### Point defects in crystals that contain tungsten, computed distance to the site's neighbours and change in volume per atom

Below are the distance to the site's neighbours and change in volume per atom of 18 point defects in crystals that contain tungsten, each obtained from a MACE-MPA-0 calculation in MACE.

```
crystal   crystal structure                                           defect  mean distance to neighbours (Å)  change in volume (%)
PtRhW6               P4/mmm                       Zn-doped, cell of 32 atoms                            2.809                  -0.3
TiW                    Cmmm                       Sc-doped, cell of 32 atoms                            2.807                   0.8
NbWSiC                 Pmm2                       As-doped, cell of 32 atoms                            2.781                   0.4
WGe2                 I4/mmm                       Al-doped, cell of 27 atoms                            2.741                  -0.2
W4Si5Ge3               Amm2                       As-doped, cell of 36 atoms                            2.696                   0.7
Ta2WMoP4                 Cm                                         12.5% As                            2.527                   1.4
TaWMo2P4               Amm2                                          12.5% S                            2.474                   0.1
NbCrW2N4               P3m1                                          12.5% S                            2.412                   4.8
Ti3WC4                 R-3m                        P-doped, cell of 32 atoms                            2.337                   2.7
TaWN2                  Pmm2  12.5% Hf, +1% biaxial strain in the (010) plane                            2.237                   0.9
TiWCN                  P3m1                                         11.1% Ta                            2.203                   0.7
ZrWC2                  R-3m                        V-doped, cell of 28 atoms                            2.200                  -1.7
VWN2                  P-6m2                                         16.7% Co                            2.193                  -0.3
MgWO4                  P2/c                       In-doped, cell of 24 atoms                            2.174                   2.5
ZnCdW2O8                 P2                                          12.5% N                            2.151                   1.0
In6WO12                 R-3                                          4.17% N                            2.146                   1.1
TiWN                   P3m1                       Ta-doped, cell of 27 atoms                            2.114                   0.8
BaWO4                I4_1/a                       Nb-doped, cell of 24 atoms                            1.890                  -0.8
```

Across these crystals, the distance to the site's neighbours does not follow the change in volume per atom in any clear way. Of all entries, NbCrW2N4 with 12.5% S shows the largest change in volume per atom (4.8 %) and V-doped ZrWC2 the smallest change in volume per atom (-1.7 %).